Calculated mean nearest-neighbour distance, minimum direct gap and surface energy of films with (001) faces

What follows is a table of 15 films with (001) faces with their mean nearest-neighbour distance, minimum direct gap and surface energy, each value calculated with PBEsol in Quantum ESPRESSO 7.5.

```
crystal,crystal structure,film,mean nearest-neighbour distance (Å),minimum direct gap (eV),surface energy (J/m²)
Cs2Te(001),Pnma,5.7 Å,3.596,1.559,0.136
CsBaI3(001),Pnma,10.1 Å,3.469,3.673,0.144
Cs2Se(001),Pnma,16.0 Å,3.461,1.754,0.179
CsCl(001),rock salt,3.5 Å,3.445,4.538,0.113
CaMgSi(001),Pnma,4.1 Å,2.711,0.482,0.833
LiBr(001),rock salt,8.1 Å,2.642,4.973,0.155
SnS2(001),Fd-3m,10.3 Å,2.522,0.857,0.391
La2O3(001),P-3m1,6.0 Å,2.408,4.034,0.773
ZnO(001),rock salt,14.9 Å,2.126,2.275,0.753
ScInO3(001),C2/m,19.7 Å,2.064,2.906,0.819
HfO2(001),Pbca,15.1 Å,2.047,3.414,1.810
CdSnO3(001),C2/m,7.0 Å,2.046,1.437,0.959
ZrO2(001),P4_2/mnm,9.7 Å,1.976,3.859,1.660
Al2Ge2O7(001),C2/c,4.6 Å,1.703,3.320,1.443
MgC2(001),I4/mmm,16.9 Å,1.571,2.070,1.079
```

LiBr(001) comes out with the largest minimum direct gap in the table (4.973 eV), and CaMgSi(001) with the smallest minimum direct gap (0.482 eV). I looked for a link between the minimum direct gap and the surface energy, but within this table there is none that stands out.